Maximum zone-centre phonon frequency without LO shift and formation energy of crystals that contain magnesium

This table covers 10 crystals that contain magnesium. For each crystal it gives the maximum zone-centre phonon frequency without LO shift and formation energy. The values come from calculations with MACE-MPA-0 in MACE 0.3.16.

\begin{tabular}{lrrr}
\hline
crystal & structure & max. phonon at Γ, no LO shift (cm⁻¹) & formation energy (eV/atom) \\
\hline
Mg3Mn2Ni & P4/mmm & 258.16 & 0.1283 \\
Li7Mg & P-6m2 & 321.30 & -0.0143 \\
MgAu4Sn & F-43m & 192.05 & -0.1541 \\
MgTiS3 & Cm & 417.34 & -1.2343 \\
MgSn5O6 & Cm & 510.49 & -1.5774 \\
Mg2Sb3AsO12 & Cmm2 & 763.59 & -1.8586 \\
LaMgPO & R-3m & 435.01 & -2.1112 \\
Mg4HgO5 & R-3m & 580.75 & -2.2781 \\
MgNb2O6 & P-42\_1m & 853.38 & -2.7816 \\
MgTiO3 & C2/m & 813.16 & -3.0563 \\
\hline
\end{tabular}

- As a rule, a higher formation energy goes with a lower maximum zone-centre phonon frequency without LO shift in this table.
- An exception is Mg3Mn2Ni. Its formation energy of 0.1283 eV/atom is higher than the −0.1541 eV/atom of MgAu4Sn. Its maximum zone-centre phonon frequency without LO shift of 258.16 cm⁻¹ is higher than the 192.05 cm⁻¹ of MgAu4Sn.
- Group the crystals by whether they contain oxygen. There are 6 that do, with a mean formation energy of −2.2772 eV/atom. The others have a mean formation energy of −0.3186 eV/atom.
- Mg3Mn2Ni has the highest formation energy, with 0.1283 eV/atom. MgTiO3 has the lowest, with −3.0563 eV/atom.